Calculated band gap and ionisation energy of films that contain sulfur

Below are 6 films that contain sulfur. For each one the band gap and ionisation energy were calculated with PW91, using SIESTA 5.4.2. Structure relaxation was done earlier, with PBE.

```
crystal,crystal structure,film,band gap (eV),ionisation energy (eV)
GaCuS2(100),Pmn2_1,5.7 Å,1.069,5.432
Sn4PbTe2S3(11-20),R3m,4.3 Å,1.264,4.642
CaMg2Sn2S5(100),I4/mmm,8.0 Å,1.440,4.554
Cd5Te2Se2S(11-20),R3m,4.5 Å,2.175,5.745
Zn5SeS4(11-20),R3m,5.8 Å,2.621,6.055
MgZn2SeS2(11-20),P3m1,7.9 Å,2.710,6.027
```

Crystals with a larger band gap mostly have a higher ionisation energy as well. CaMg2Sn2S5(100) has a larger band gap than GaCuS2(100) (1.440 eV against 1.069 eV). Yet its ionisation energy is lower: 4.554 eV against 5.432 eV. Of all the crystals, Zn5SeS4(11-20) has the highest ionisation energy. It is 6.055 eV. At the other end stands CaMg2Sn2S5(100), with 4.554 eV.